Degree of spin polarisation near the Fermi level, maximum atomic spin moment and density of states near the Fermi level, crystals of space group P4/mmm

The table lists degree of spin polarisation near the Fermi level, maximum atomic spin moment and density of states near the Fermi level for 17 crystals of space group P4/mmm, calculated with r2SCAN in VASP 6.6.1. Geometries come from an earlier relaxation with PBEsol. The mean atomic mass column comes from the formula, not from the calculations.

```
crystal      mean atomic mass (u)  degree of spin polarisation (%)  max. spin moment of an atom (μB)  DOS within 0.2 eV of the Fermi level (states/eV per atom)
LaMnAu2                       147                             16.7                             4.157                                                      0.560
MnAl2Ni3                       47                             28.7                             3.750                                                      0.493
FePd6Pt                       111                             46.3                             3.486                                                      0.874
Fe2Ni2Pd5Si                    79                             68.3                             3.181                                                      0.887
Fe2Ni2Pt5Si                   123                             58.0                             3.180                                                      0.790
FeCo2Cu                        59                             46.1                             2.902                                                      0.492
Fe3Ni                          57                             56.3                             2.901                                                      0.613
MnFe6Pt                        73                              2.2                             2.783                                                      0.465
Mn6SiSnC2                      50                             34.6                             2.675                                                      0.791
GaFe6Sn                        65                              1.7                             2.586                                                      0.414
CoNi6Pt                        76                             71.3                             2.023                                                      1.080
Co7W                           75                             67.0                             2.023                                                      0.742
Co5NiRu2                       69                             33.4                             1.910                                                      1.073
CoCu3                          62                             44.2                             1.871                                                      0.476
Ni6PdPt                        82                             76.4                             0.855                                                      1.236
Al2CoIr                        76                             42.4                             0.615                                                      0.213
ScTiCu2                        55                             25.7                             0.473                                                      0.854
```

Sorting by maximum atomic spin moment gives no clear trend in mean atomic mass. For the 4 crystals that contain manganese, mean maximum atomic spin moment is 3.341 μB. For all others it is 2.154 μB. For Fe2Ni2Pd5Si and Fe2Ni2Pt5Si, maximum atomic spin moment nearly matches (3.181 μB vs 3.180 μB), but mean atomic mass does not (79 u vs 123 u). The largest maximum atomic spin moment belongs to LaMnAu2 (4.157 μB), the smallest maximum atomic spin moment to ScTiCu2 (0.473 μB).